## Point defects in crystals that contain magnesium: change in volume per atom and distance to the site's neighbours

The table below gives the change in volume per atom and distance to the site's neighbours of 18 point defects in crystals that contain magnesium, calculated with PBEsol in VASP.

```
crystal,crystal structure,defect,change in volume (%),mean distance to neighbours (Å)
NaLaMg4Bi4,P2/m,6.25% Te,-0.295,3.1406
LiMg7,P-6m2,"Ag-doped, cell of 32 atoms",-1.879,3.0930
Mg3Cd3Te5Se,P3m1,"Sb-doped, cell of 36 atoms",1.593,3.0202
Mg5Au,R32,"Cu-doped, cell of 24 atoms",-0.186,3.0179
Li2Mg2BiAs,P-4m2,"Cu-doped, cell of 24 atoms",-2.873,2.9754
Mg3Te2Se,C2/m,12.5% Cl,0.765,2.9731
LaMg2,cubic Laves,"Ag-doped, cell of 24 atoms",-1.862,2.9560
MgZnCd2Se4,Cm,"Bi-doped, cell of 32 atoms",1.698,2.8679
Li2Mg3As2Se,P4/mmm,"Bi-doped, cell of 32 atoms",2.754,2.8030
Mg2Zn3CdTe6,P3m1,16.7% Sb,-0.494,2.6477
MgZnTe2,P3m1,5.56% As,-1.277,2.5125
MgHg4S5,I-4m2,20% P,-0.941,2.4937
MgCd5Te3Se3,P3m1,"P-doped, cell of 36 atoms",-2.073,2.4829
MgGa2GeN4,Pmm2,"In-doped, +2% biaxial strain in the (001) plane, cell of 32 atoms",2.182,2.1233
Mg2Zn3O5,R3m,16.7% Mn,1.040,2.0116
MgZn5O6,P3m1,20% Ga,2.316,1.9706
MgCrO4,Cmcm,25% Nb,3.158,1.8383
MgH2,rutile,"Cu-doped, cell of 48 atoms",-2.099,1.7473
```

The distance to the site's neighbours ranges from 1.7473 Å for Cu-doped MgH2 up to 3.1406 Å for NaLaMg4Bi4 with 6.25% Te. Within this set, knowing the change in volume per atom of a crystal says little about its distance to the site's neighbours. Among the crystals that contain oxygen, 3 in all, the mean distance to the site's neighbours comes to 1.9402 Å, whereas the other entries give a mean of 2.7236 Å. A near match in change in volume per atom, −2.073 % for P-doped MgCd5Te3Se3 and −2.099 % for Cu-doped MgH2, does not carry over to the distance to the site's neighbours, which is 2.4829 Å and 1.7473 Å respectively.